## Density, mean nearest-neighbour distance and formation energy across crystals of space group R3m

We calculate the density, mean nearest-neighbour distance and formation energy of 13 crystals of space group R3m with SevenNet-0 in SevenNet 0.13.0 and collect the values in the table below. Unlike the other columns, the mean atomic mass follows directly from the formula.

```
crystal     density (g/cm³)  mean nearest-neighbour distance (Å)  formation energy (eV/atom)  mean atomic mass (u)
Hf2NbN2               11.76                                 2.23                     -1.3459                  95.6
GaAuTeSe               6.84                                 2.54                     -0.2992                 118.3
Ti4CrFe2Ni             6.47                                 2.53                     -0.3956                  51.7
LiCd5O3F5              5.39                                 2.18                     -1.7336                  50.9
BaSrTi2O6              5.34                                 2.06                     -3.1530                  41.7
Ga4Sb3As               5.25                                 2.61                     -0.1748                  89.9
ZnAlGaO4               5.06                                 1.94                     -2.0753                  32.3
BaSrNF                 4.96                                 2.69                     -1.8116                  64.5
LiInTe2                4.69                                 2.74                     -0.5926                  94.2
AlGa3P4                3.58                                 2.38                     -0.4819                  45.0
TiSi4C5                3.34                                 1.90                     -0.2715                  22.0
Si8GeSn                3.16                                 2.38                      0.0531                  41.6
Al2CS                  2.61                                 2.05                     -0.4829                  24.5
```

- Of all entries, LiInTe2 reaches the largest mean nearest-neighbour distance (2.74 Å), while TiSi4C5 stays at the smallest (1.90 Å).
- In most pairs of crystals, the one with the larger mean nearest-neighbour distance also has the higher mean atomic mass.
- Compare Ti4CrFe2Ni with Hf2NbN2: Ti4CrFe2Ni has the larger mean nearest-neighbour distance (2.53 Å versus 2.23 Å) but the lower mean atomic mass (51.7 u versus 95.6 u).
- A further counterexample comes from Si8GeSn and LiCd5O3F5. The mean nearest-neighbour distance of Si8GeSn (2.38 Å) exceeds that of LiCd5O3F5 (2.18 Å), yet Si8GeSn has a mean atomic mass of 41.6 u, which is lower than the 50.9 u of LiCd5O3F5.
- GaAuTeSe and Ti4CrFe2Ni have nearly the same mean nearest-neighbour distance (2.54 Å and 2.53 Å) but clearly different mean atomic masses (118.3 u and 51.7 u).